The table lists the density, volume per atom and formation energy of 10 crystals that contain carbon, which I calculated with PBEsol in Quantum ESPRESSO 7.5.

| crystal | density (g/cm³) | volume per atom (Å³) | formation energy (eV/atom) |
|---|---|---|---|
| Hf2Ta3V2C7 (R3m) | 12.069 | 10.67 | -0.714 |
| Zr2Hf3C4N (R3m) | 10.549 | 12.28 | -1.212 |
| HfSiCN (R3m) | 9.724 | 9.93 | -0.563 |
| GeSn3C2 (P3m1) | 6.428 | 19.49 | 0.736 |
| V5CN4 (R-3m) | 6.299 | 8.51 | -1.073 |
| Ti4Nb2C3N3 (Pm) | 6.296 | 10.01 | -1.267 |
| TiTaSi2C4 (P3m1) | 5.807 | 11.90 | -0.063 |
| Si3Ge4C (P3m1) | 4.285 | 18.74 | 0.324 |
| Mg2CdC3N6 (C2/m) | 3.361 | 11.57 | -0.433 |
| Sc4C3 (R-3m) | 3.272 | 15.65 | -0.343 |

At the top of the range in formation energy is GeSn3C2 with 0.736 eV/atom, at the bottom Ti4Nb2C3N3 with -1.267 eV/atom. In general, where the formation energy is higher, the volume per atom tends to be larger too. This does not hold for HfSiCN and Zr2Hf3C4N. With -0.563 eV/atom against -1.212 eV/atom, HfSiCN has the higher formation energy, yet its volume per atom is smaller: 9.93 Å³ against 12.28 Å³. The mean formation energy is -0.910 eV/atom for the 5 crystals that contain nitrogen and -0.012 eV/atom for the remaining ones.